## Minimum direct gap and effective hole mass for a set of crystals of three elements

This entry covers 10 crystals of three elements. Their minimum direct gap and effective hole mass were calculated with WC, using Quantum ESPRESSO.

\begin{tabular}{lrrr}
\hline
crystal & structure & minimum direct gap (eV) & hole mass (mₑ) \\
\hline
AlInO3 & R-3 & 2.80 & 2.1 \\
HfSiC2 & P6\_3mc & 0.99 & 1.3 \\
ZrSiC2 & P6\_3mc & 0.83 & 1.0 \\
VCoSi & half-Heusler & 1.03 & 0.7 \\
ZrSO & half-Heusler & 1.52 & 0.6 \\
Al2PN & Pmc2\_1 & 0.62 & 0.4 \\
TiSnO3 & cubic perovskite & 1.07 & 0.3 \\
B2PN & Pmc2\_1 & 0.87 & 0.3 \\
CaBe2P2 & P-3m1 & 1.38 & 0.3 \\
CaMg2Sb2 & P-3m1 & 1.40 & 0.2 \\
\hline
\end{tabular}

The effective hole mass and the minimum direct gap show no clear relation in this table. AlInO3 has the largest minimum direct gap in the table, at 2.80 eV. Al2PN has the smallest, at 0.62 eV.